Calculations with PBEsol+D3(BJ) in GPAW 26.7.0 gave the ionisation energy and minimum direct gap of the 8 films that contain aluminium shown below. The structures used here are those obtained by relaxation with PBE.

| crystal | crystal structure | film | ionisation energy (eV) | minimum direct gap (eV) |
|---|---|---|---|---|
| AlP(11-20) | wurtzite | 7.8 Å | 5.875 | 1.9 |
| Al2CO(010) | Ima2 | 7.8 Å | 4.219 | 0.5 |
| AlGa2As3(010) | Imm2 | 12.2 Å | 5.127 | 1.2 |
| AlH3(11-20) | R-3c | 9.0 Å | 6.496 | 2.2 |
| AlN(10-10) | wurtzite | 8.1 Å | 5.676 | 2.6 |
| Al2BN3(100) | Cmc2_1 | 13.4 Å | 4.983 | 3.0 |
| AlBAs2(11-20) | R3m | 13.0 Å | 4.671 | 0.8 |
| CaAl2Ge2(11-20) | P-3m1 | 4.2 Å | 4.414 | 0.9 |

The largest minimum direct gap in the table belongs to Al2BN3(100) (3.0 eV), the smallest to Al2CO(010) (0.5 eV). Where the ionisation energy is higher, the minimum direct gap is mostly larger too. An exception is AlP(11-20). With a higher ionisation energy than Al2BN3(100) (5.875 eV and 4.983 eV), it has the smaller minimum direct gap (1.9 eV and 3.0 eV).